Results for crystals that contain oxygen: maximum zone-centre phonon frequency without LO shift and linear thermal expansion coefficient at 300 K

For 10 crystals that contain oxygen, the maximum zone-centre phonon frequency without LO shift and linear thermal expansion coefficient at 300 K were calculated with PBE using VASP 6.6.1, and the results are collected in the table below.

| crystal | structure | max. phonon at Γ, no LO shift (cm⁻¹) | linear thermal expansion at 300 K (×10⁻⁶/K) |
|---|---|---|---|
| AlCuO2 | R-3m | 731 | 7.26 |
| InCuO2 | R-3m | 626 | 5.44 |
| PdO | P4_2/mmc | 567 | 6.61 |
| MgO | rock salt | 373 | 11.44 |
| ZnO | zinc blende | 359 | 4.63 |
| Na2O | antifluorite | 268 | 27.88 |
| CaO | rock salt | 259 | 12.80 |
| CdO | rock salt | 235 | 14.82 |
| ZnO | rock salt | 210 | 16.46 |
| SrO | rock salt | 193 | 14.34 |

On the whole, the linear thermal expansion coefficient at 300 K is smaller where the maximum zone-centre phonon frequency without LO shift is higher. The trend does not hold everywhere. Compare AlCuO2 and ZnO (zinc blende), with a maximum zone-centre phonon frequency without LO shift of 731 cm⁻¹ and 359 cm⁻¹ respectively. Although AlCuO2 has the higher maximum zone-centre phonon frequency without LO shift, its linear thermal expansion coefficient at 300 K of 7.26 ×10⁻⁶/K is larger than the 4.63 ×10⁻⁶/K found for ZnO (zinc blende). Of the crystals in the table, Na2O has the largest linear thermal expansion coefficient at 300 K (27.88 ×10⁻⁶/K) and ZnO (zinc blende) the smallest linear thermal expansion coefficient at 300 K (4.63 ×10⁻⁶/K).